### Computed maximum gap near the Fermi level and distance to the site's neighbours of point defects in crystals that contain tin

The table lists maximum gap near the Fermi level and distance to the site's neighbours for 11 point defects in crystals that contain tin. All values were calculated with PBEsol in VASP.

| crystal | crystal structure | defect | max. gap near the Fermi level (eV) | mean distance to neighbours (Å) |
|---|---|---|---|---|
| Cu2ZnSnS4 | I-4 | In-doped, cell of 32 atoms | 0.206 | 2.46 |
| GeSn3O8 | Immm | As-doped, cell of 24 atoms | 0.228 | 2.22 |
| SnC | zinc blende | 6.25% N | 0.474 | 2.20 |
| TiPtSn | half-Heusler | Sc-doped, cell of 24 atoms | 0.697 | 2.73 |
| Hf2CoAuSn2 | R3m | Fe-doped, cell of 24 atoms | 0.744 | 2.61 |
| SiGeSn2O8 | Cmmm | Sb-doped, cell of 24 atoms | 0.755 | 2.06 |
| Si7SnC8 | R3m | 4.17% B | 0.865 | 1.95 |
| Si4SnC5 | R3m | P-doped, cell of 40 atoms | 0.936 | 2.19 |
| BaSnO3 | cubic perovskite | Nb-doped, cell of 40 atoms | 1.200 | 2.00 |
| MgCdSn2O6 | R3 | Ga-doped, cell of 40 atoms | 1.731 | 2.03 |
| Si4GeSnN8 | P1 | Al-doped, cell of 28 atoms | 2.522 | 1.93 |

Where the maximum gap near the Fermi level is larger, the distance to the site's neighbours is usually smaller. One exception involves Sc-doped TiPtSn and In-doped Cu2ZnSnS4. Of the two, Sc-doped TiPtSn has the larger maximum gap near the Fermi level, 0.697 eV to 0.206 eV. Its distance to the site's neighbours, at 2.73 Å, is larger than the 2.46 Å of In-doped Cu2ZnSnS4. A similar maximum gap near the Fermi level does not mean a similar distance to the site's neighbours. Fe-doped Hf2CoAuSn2 and Sb-doped SiGeSn2O8 have 0.744 eV and 0.755 eV, but 2.61 Å and 2.06 Å.